**Crystals that contain copper compared by shear modulus and formation energy**

Each row is one of 14 crystals that contain copper, with its calculated shear modulus and formation energy. The method was SevenNet-0+D3(BJ), and the program was SevenNet.

```json
[
  {"crystal": "CuBSeS (I2_12_12_1)", "shear modulus (GPa)": 31.4, "formation energy (eV/atom)": -0.30},
  {"crystal": "BaSrCuO3 (Imm2)", "shear modulus (GPa)": 46.2, "formation energy (eV/atom)": -2.11},
  {"crystal": "LiTa2CuO6 (R-3)", "shear modulus (GPa)": 71.9, "formation energy (eV/atom)": -2.41},
  {"crystal": "ScGaCu2O4 (P-3m1)", "shear modulus (GPa)": 36.1, "formation energy (eV/atom)": -1.87},
  {"crystal": "CuInS2 (Ama2)", "shear modulus (GPa)": 15.5, "formation energy (eV/atom)": -0.52},
  {"crystal": "AlInCu2O4 (P-3m1)", "shear modulus (GPa)": 37.2, "formation energy (eV/atom)": -1.55},
  {"crystal": "ScAlCu2O4 (C2/m)", "shear modulus (GPa)": 54.2, "formation energy (eV/atom)": -2.24},
  {"crystal": "ScInCu2O4 (C2/m)", "shear modulus (GPa)": 29.9, "formation energy (eV/atom)": -1.79},
  {"crystal": "GaCuS2 (Amm2)", "shear modulus (GPa)": 18.8, "formation energy (eV/atom)": -0.57},
  {"crystal": "GaCuS2 (Ama2)", "shear modulus (GPa)": 22.6, "formation energy (eV/atom)": -0.61},
  {"crystal": "ScGaCu2O4 (C2/m)", "shear modulus (GPa)": 41.4, "formation energy (eV/atom)": -1.88},
  {"crystal": "CuPbH12N2O6 (P-1)", "shear modulus (GPa)": 13.3, "formation energy (eV/atom)": -0.81},
  {"crystal": "AlInCu2O4 (Imm2)", "shear modulus (GPa)": 43.5, "formation energy (eV/atom)": -1.59},
  {"crystal": "TaCuO3 (R-3c)", "shear modulus (GPa)": 60.1, "formation energy (eV/atom)": -2.03}
]
```

Sort the rows by formation energy, and the shear modulus mostly falls. Compare CuBSeS with CuPbH12N2O6. The formation energy is -0.30 eV/atom for CuBSeS and -0.81 eV/atom for CuPbH12N2O6. The shear modulus is 31.4 GPa and 13.3 GPa. So CuBSeS has the higher formation energy and yet the higher shear modulus. Compare also AlInCu2O4 (P-3m1) and ScInCu2O4. AlInCu2O4 (P-3m1) has the higher formation energy: -1.55 eV/atom, while ScInCu2O4 has -1.79 eV/atom. Its shear modulus is nevertheless higher: 37.2 GPa, while ScInCu2O4 has 29.9 GPa. Replacing one element by the next in its group gives ScAlCu2O4 -2.24 eV/atom, ScGaCu2O4 (C2/m) -1.88 eV/atom, ScInCu2O4 -1.79 eV/atom. The formation energy increases each time. No crystal in the table exceeds CuBSeS in formation energy, at -0.30 eV/atom. None falls below LiTa2CuO6, at -2.41 eV/atom. Split the table. The 4 crystals that contain sulfur average -0.50 eV/atom in formation energy, the remaining ones -1.83 eV/atom.